The density, Debye temperature and bulk modulus of crystals that contain selenium from calculation

I ran SevenNet-l3i5 calculations in SevenNet for 15 crystals that contain selenium, and the table gives their density, Debye temperature and bulk modulus. I did not calculate the mean atomic mass. It comes directly from the chemical formula.

```
crystal      structure  density (g/cm³)  elastic Debye temperature (K)  mean atomic mass (u)  bulk modulus (GPa)
TeSeO6             R-3              5.7                            614                  37.8                 106
Sc4SeS2O3           C2              3.7                            390                  37.1                  98
La4SeS3O4           Cm              5.5                            305                  66.2                  83
GePbSeS         P4/mmm              6.4                            246                  97.7                  56
Zn3CdSe2S2        P3m1              4.7                            241                  66.3                  58
BeCd2Se2S        I-4m2              4.8                            230                  70.6                  55
Mg2ZnCdSe4        C2/m              5.3                            216                  67.8                  65
AlAg2BSe4          I-4              5.3                            208                  71.2                  58
NbCu3Se3S          R3m              5.0                            207                  69.1                  36
Ga3In3TeSe5         Pm              5.9                            204                  89.7                  40
MgCd3Se3S          R3m              4.6                            203                  78.8                  47
Cd5Te2SeS2         R3m              5.2                            173                  96.0                  41
CdSe          wurtzite              5.3                            170                  95.7                  45
NaAgSe          P4/mmm              4.8                            164                  69.9                  37
Hg3SeS2           P3m1              7.3                            147                 124.1                  47
```

The highest bulk modulus in the table belongs to TeSeO6 (106 GPa), the lowest to NbCu3Se3S (36 GPa). Crystals with a higher bulk modulus mostly have a higher Debye temperature as well.

The tendency does not hold for Hg3SeS2 and NbCu3Se3S. With 47 GPa against 36 GPa, Hg3SeS2 has the higher bulk modulus, but its Debye temperature, 147 K, is lower than that of NbCu3Se3S, 207 K. I found a further exception in Mg2ZnCdSe4 and GePbSeS. The bulk modulus of Mg2ZnCdSe4 is higher (65 GPa versus 56 GPa for GePbSeS), but its Debye temperature is lower than that of GePbSeS (216 K versus 246 K). I split the table into the 3 crystals that contain oxygen and the others. The mean bulk modulus is 96 GPa in the first group and 49 GPa in the second.